Effective hole mass and Debye temperature of crystals of space group R-3m

Tabulated are calculated effective hole mass and Debye temperature (PBE, the unnamed code) for 12 crystals of space group R-3m. Unlike the other columns, the mean atomic mass is fixed by the formula alone.

| crystal | mean atomic mass (u) | hole mass (mₑ) | elastic Debye temperature (K) |
|---|---|---|---|
| CsS2O6 | 32.6 | 0.843 | 518 |
| TiSn3S8 | 55.0 | 1.000 | 282 |
| La4Zr3HfO14 | 56.0 | 0.908 | 492 |
| Cu3AgO2 | 55.1 | 0.578 | 173 |
| ScAlN2 | 25.0 | 0.446 | 913 |
| Sc3InN4 | 38.2 | 0.405 | 694 |
| Sc3In2N5 | 43.5 | 0.419 | 614 |
| CrAl3Cd2S8 | 43.9 | 1.357 | 375 |
| Si2Ge3SnN8 | 36.1 | 0.689 | 810 |
| Sc3GaN4 | 32.6 | 0.682 | 715 |
| B6Sb | 26.7 | 0.527 | 848 |
| La4ZrHf3O14 | 63.9 | 0.765 | 467 |

A higher Debye temperature tends to go with a lower mean atomic mass. Compared with TiSn3S8, La4Zr3HfO14 has a higher Debye temperature, 492 K against 282 K, but a higher mean atomic mass, 56.0 u against 55.0 u. A mean Debye temperature of 749 K holds for the 5 crystals that contain nitrogen, compared with 451 K for the others. Extremes of Debye temperature: ScAlN2 at 913 K and Cu3AgO2 at 173 K.